### The minimum direct gaps of crystals of space group P-3m1, calculated

Calculated values of minimum direct gaps follow for 9 crystals of space group P-3m1. Method: PBE+D3(BJ). Program: GPAW 26.7.0. Mean atomic mass is not a calculated result. It follows from the formula.

```
crystal,mean atomic mass (u),minimum direct gap (eV)
Hf3SnO8,65.2,2.40
Al2CdSiO6,29.0,0.44
Hf3SnS8,75.9,1.63
Hf5Se2S8,87.1,1.28
HfSn2S6,67.6,1.58
TiSn2S6,53.1,0.59
ZrSn2S6,57.9,1.47
CaPb3I8,139.7,2.76
CdI2,122.1,2.31
```

The minimum direct gap and the mean atomic mass broadly rise together in this table. Hf3SnO8 and Hf5Se2S8 are an exception. The minimum direct gap of Hf3SnO8, 2.40 eV, exceeds that of Hf5Se2S8, 1.28 eV, yet the mean atomic mass of Hf3SnO8 is lower: 65.2 u against 87.1 u.